**Crystals of space group P2_13: computed density, volume per atom and formation energy**

Using UPET with PET-OMat-S, the density, volume per atom and formation energy were calculated for 17 crystals of space group P2_13, and the table below gives the values. Derived from the formula alone, the mean atomic mass is not a calculated result.

```
crystal  density (g/cm³)  volume per atom (Å³)  formation energy (eV/atom)  mean atomic mass (u)
ReGe                14.2                 15.12                        0.12                   129
WGe                 13.6                 15.68                        0.12                   128
FeGe                 8.4                 12.67                       -0.09                    64
AuSnSb               9.4                 25.69                       -0.13                   146
NiGe                 8.3                 13.17                       -0.17                    66
RuGe                 9.9                 14.62                       -0.25                    87
NiSbS                6.7                 17.53                       -0.31                    71
CoSbS                7.1                 16.55                       -0.36                    71
RuTeSe               8.4                 20.21                       -0.36                   103
PdSbSe               7.7                 22.07                       -0.41                   102
RhSn                10.4                 17.61                       -0.45                   111
FeSi                 6.3                 10.99                       -0.51                    42
CoSi                 6.7                 10.86                       -0.61                    44
AlNi                 5.8                 12.29                       -0.64                    43
MgPt                11.1                 16.46                       -0.71                   110
BaPtSi               7.8                 25.45                       -0.88                   120
BaPtP                8.3                 24.14                       -1.09                   121
```

The density spans from 5.8 g/cm³ for AlNi up to 14.2 g/cm³ for ReGe. A tendency can be seen for the mean atomic mass to be higher in crystals whose density is higher. An exception to the tendency is found in RuGe and BaPtSi, where the density is higher for RuGe (9.9 g/cm³ versus 7.8 g/cm³) while the mean atomic mass of RuGe is lower (87 u versus 120 u). The lower density of BaPtSi compared with RuGe, in spite of its heavier atoms, comes from the larger space each atom takes up. With a volume per atom of 25.45 Å³ against 14.62 Å³, the volume term outweighs the mass term. Another counterexample is provided by FeGe and PdSbSe. With 8.4 g/cm³, FeGe has a higher density than PdSbSe, which has 7.7 g/cm³, but the mean atomic mass of FeGe, 64 u, is lower than that of PdSbSe, 102 u. Density equals mean atomic mass over volume per atom. For PdSbSe, the volume per atom is 22.07 Å³, compared with 12.67 Å³ for FeGe, and this outweighs the heavier atoms, so PdSbSe is less dense. For FeGe, the density is 8.4 g/cm³ and the mean atomic mass is 64 u. For BaPtP, the density is nearly the same at 8.3 g/cm³, while the mean atomic mass is clearly different at 121 u. Taken on their own, the 5 crystals that contain germanium give a mean density of 10.9 g/cm³, against 8.0 g/cm³ for the rest.